For 6 crystals of space group P-3m1, the band gap, effective electron mass and effective hole mass were calculated with PBE. The calculations were run in Elk 10.4.9, and the results are collected in the table. All structures had been relaxed beforehand, with PBEsol. Unlike the other columns, the mean atomic mass follows directly from the formula.

```
crystal   band gap (eV)  mean atomic mass (u)  electron mass (mₑ)  hole mass (mₑ)
Li2ZrN2           1.750                    27                0.72            0.50
Mg3P2             1.198                    27                0.34            0.30
ScInN2            0.725                    47                0.40            0.42
CaMg2As2          1.214                    48                0.37            0.24
CaZn2As2          0.498                    64                0.20            0.15
CaCd2As2          0.354                    83                0.04            0.08
```

In general, the band gap is larger where the effective electron mass is larger. An exception is found for ScInN2 and Mg3P2: the effective electron mass of ScInN2 is larger (0.40 mₑ against 0.34 mₑ), yet its band gap is smaller (0.725 eV against 1.198 eV). It is known that PBE tends to give band gaps smaller than the measured values.